The following table gives the net spin moment per atom and surface energy for 17 films that contain iron. The values are results of PBEsol calculations run in Quantum ESPRESSO.

| crystal | crystal structure | film | net moment per atom (μB) | surface energy (J/m²) |
|---|---|---|---|---|
| Fe2CoNi(110) | Pmmm | 4.0 Å | 2.0 | 2.440 |
| FeCo(001) | P2/c | 8.0 Å | 2.2 | 2.869 |
| FeCoB(110) | Fmmm | 5.3 Å | 1.1 | 3.033 |
| Fe3Co2Ni(110) | P4/mmm | 4.0 Å | 2.1 | 2.360 |
| BaFe2S2O(100) | Pmmn | 3.8 Å | 1.0 | 0.503 |
| KFeCl3(001) | Pnma | 7.1 Å | 0.8 | 0.254 |
| FeCo2Ni(100) | I-4m2 | 3.5 Å | 1.8 | 2.829 |
| MnFeTe2(11-20) | P-3m1 | 6.1 Å | 1.2 | 0.869 |
| FeCo2NiB2(110) | Fmm2 | 3.6 Å | 0.9 | 2.775 |
| FePt(110) | P4/mmm | 11.4 Å | 1.7 | 2.584 |
| FeNi(11-20) | R-3m | 7.4 Å | 1.7 | 2.647 |
| FeNiPt2(110) | Pmmm | 8.6 Å | 1.1 | 2.040 |
| Fe5Co(010) | Cmmm | 12.0 Å | 2.4 | 2.854 |
| Mn2Fe3(100) | C2/m | 5.7 Å | 2.2 | 3.398 |
| NbFeO4(010) | Cmmm | 13.4 Å | 0.8 | 0.291 |
| NaFe2Sb2(100) | I4/mmm | 3.5 Å | 1.0 | 0.809 |
| Fe2Co(100) | Fmmm | 7.0 Å | 2.4 | 2.943 |

For the rest of the table the mean net spin moment per atom is 1.3 μB, whereas for the 8 crystals that contain cobalt it is 1.9 μB. Crystals with a larger net spin moment per atom tend to have a higher surface energy as well, although the relation is not strict. The trend does not hold for all pairs. The net spin moment per atom of Fe3Co2Ni(110) is larger than that of FeCoB(110) (2.1 μB against 1.1 μB), but its surface energy is lower (2.360 J/m² against 3.033 J/m²). Another case of this kind concerns MnFeTe2(11-20) and FeCo2NiB2(110). The net spin moment per atom of MnFeTe2(11-20), at 1.2 μB, is larger than the 0.9 μB found for FeCo2NiB2(110). Nevertheless, its surface energy is lower, with 0.869 J/m² compared with 2.775 J/m².